Calculated minimum direct gap, effective hole mass and effective electron mass of crystals that contain chlorine

Listed below are the minimum direct gap, effective hole mass and effective electron mass of 12 crystals that contain chlorine. The numbers come from calculations with r2SCAN as the method and GPAW as the code.

```
crystal           structure  minimum direct gap (eV)  hole mass (mₑ)  electron mass (mₑ)
CsGeCl3    cubic perovskite                     0.94           0.086               0.165
CsPbBr2Cl            P4/mmm                     2.03           0.184               0.228
CsCdCl3    cubic perovskite                     3.01           0.617               0.273
LiCdCl3    cubic perovskite                     3.49           0.576               0.276
NaAgBrCl                R3m                     2.95           1.264               0.327
PbBrCl                 Cmmm                     3.21           1.033               0.340
In2ICl               P4/mmm                     1.03           0.234               0.365
Rb2YAgCl6             Fm-3m                     4.55           0.940               0.397
CsSrCl3    cubic perovskite                     5.95           2.158               0.422
K5Br2Cl3               C2/m                     5.28           1.892               0.423
RbICl2                 R-3m                     2.64           1.338               1.071
KClO3                   R3m                     5.44           2.478               1.075
```

The effective hole mass and the minimum direct gap move mostly in the same direction: a larger effective hole mass usually goes with a larger minimum direct gap. RbICl2 and LiCdCl3 go against this tendency: RbICl2 has the larger effective hole mass (1.338 mₑ against 0.576 mₑ), yet its minimum direct gap is smaller, 2.64 eV against 3.49 eV. The minimum direct gap spans from 0.94 eV for CsGeCl3 to 5.95 eV for CsSrCl3.